Results for crystals that contain tin: density, formation energy and volume per atom

For 15 crystals that contain tin, the density, formation energy and volume per atom were calculated with MACE-MPA-0 using MACE 0.3.16, and the results are given below. The mean atomic mass is not a calculated result but follows from the formula.

<table>
<tr><th>crystal</th><th>density (g/cm³)</th><th>formation energy (eV/atom)</th><th>volume per atom (Å³)</th><th>mean atomic mass (u)</th></tr>
<tr><td>CeSnO4 (P4/mmm)</td><td>7.10</td><td>-2.524</td><td>12.6</td><td>53.8</td></tr>
<tr><td>TaRuSn2O6 (Pmm2)</td><td>7.51</td><td>-1.715</td><td>13.6</td><td>61.5</td></tr>
<tr><td>Ba4Ti3SnO12 (R3m)</td><td>6.07</td><td>-3.003</td><td>13.7</td><td>50.2</td></tr>
<tr><td>Si3SnO8 (P-4)</td><td>2.70</td><td>-2.581</td><td>17.0</td><td>27.6</td></tr>
<tr><td>GeSn5O6 (Cm)</td><td>5.65</td><td>-1.373</td><td>18.7</td><td>63.5</td></tr>
<tr><td>CuAgSn (I4/mmm)</td><td>8.50</td><td>0.041</td><td>18.9</td><td>96.7</td></tr>
<tr><td>Nb3Sn (Pm-3n)</td><td>8.68</td><td>-0.198</td><td>19.0</td><td>99.4</td></tr>
<tr><td>SrGaSnH (P3m1)</td><td>5.25</td><td>-0.494</td><td>21.9</td><td>69.3</td></tr>
<tr><td>AuPdSn2 (P-3m1)</td><td>10.14</td><td>-0.362</td><td>22.1</td><td>135.2</td></tr>
<tr><td>Sn3C (R3m)</td><td>6.41</td><td>0.541</td><td>23.9</td><td>92.0</td></tr>
<tr><td>Si5Sn3 (Pm)</td><td>4.04</td><td>0.121</td><td>25.5</td><td>62.1</td></tr>
<tr><td>Ge3Sn (P3m1)</td><td>5.33</td><td>0.035</td><td>26.2</td><td>84.1</td></tr>
<tr><td>SiSn (R3m)</td><td>4.46</td><td>0.155</td><td>27.3</td><td>73.4</td></tr>
<tr><td>Si2Ge3Sn7 (P3m1)</td><td>5.15</td><td>0.092</td><td>29.7</td><td>92.1</td></tr>
<tr><td>RbK3Sn2I12 (P1)</td><td>4.01</td><td>-1.026</td><td>45.2</td><td>109.1</td></tr>
</table>

In this table, volume per atom and formation energy tend to rise together. Compare RbK3Sn2I12 and CuAgSn: the volume per atom is 45.2 Å³ for RbK3Sn2I12 and 18.9 Å³ for CuAgSn, yet the formation energy of RbK3Sn2I12, -1.026 eV/atom, is lower than that of CuAgSn, 0.041 eV/atom. These calculations do not show whether all of these crystals can be made, and some exist only on paper.